### Minimum direct gap and effective hole mass of crystals of space group C2/m

For 8 crystals of space group C2/m, the minimum direct gap and effective hole mass were calculated with PBEsol in VASP, and the results are collected below.

```
crystal     minimum direct gap (eV)  hole mass (mₑ)
Mg3Te2Se                        0.6             0.3
Y3Ga2N5                         1.7             0.5
Y6AlInN8                        0.8             0.7
Hf2Ti3O10                       1.6             0.7
SnSiO4                          2.7             1.5
Ba2GeSnF12                      5.2             3.2
Sr2SiCN4                        1.6             1.2
VGaO4                           2.3             2.3
```

On the whole, the effective hole mass is larger where the minimum direct gap is larger, although the rule is not strict. One exception is Y3Ga2N5, which has a larger minimum direct gap than Y6AlInN8 (1.7 eV against 0.8 eV) but a smaller effective hole mass (0.5 mₑ against 0.7 mₑ). Of the crystals in the table, Ba2GeSnF12 has the largest effective hole mass, at 3.2 mₑ, while Mg3Te2Se has the smallest, at 0.3 mₑ.